Computed values for films with (110) faces that contain oxygen: band gap and surface energy

We look at 13 films with (110) faces that contain oxygen in this table. The columns hold the band gap and surface energy. Every value was calculated with CP2K using PBEsol.

| crystal | crystal structure | film | band gap (eV) | surface energy (J/m²) |
|---|---|---|---|---|
| Y2Si2O7(110) | C2/m | 10.7 Å | 4.3 | 1.0 |
| YAsO4(110) | I4_1/amd | 10.0 Å | 3.2 | 0.9 |
| SiGeO4(110) | I4_1md | 4.3 Å | 3.2 | 1.1 |
| Ta2O5(110) | Cmmm | 3.7 Å | 2.9 | 0.7 |
| Ba2CaMoO6(110) | Fm-3m | 11.8 Å | 2.1 | 1.0 |
| NbNO(110) | I4_1md | 5.6 Å | 1.9 | 1.2 |
| TiO2(110) | I4_1/amd | 4.0 Å | 1.8 | 1.6 |
| Ba2LiReO6(110) | Fm-3m | 11.4 Å | 1.8 | 0.7 |
| ZnO(110) | P4_2/mnm | 13.7 Å | 1.0 | 1.0 |
| TiSiO4(110) | Imm2 | 9.7 Å | 0.9 | 1.3 |
| CdO(110) | zinc blende | 10.8 Å | 0.4 | 0.8 |
| ZnCuO2(110) | Pmma | 5.9 Å | 0.0 | 0.4 |
| Sr2InPO6(110) | Fm-3m | 8.2 Å | 0.0 | 1.7 |

Look at the surface energy and band gap columns side by side. No clear trend appears in this set. Compare two groups. Group one: the 3 crystals that contain silicon, with a mean band gap of 2.8 eV. Group two: the rest, with 1.5 eV.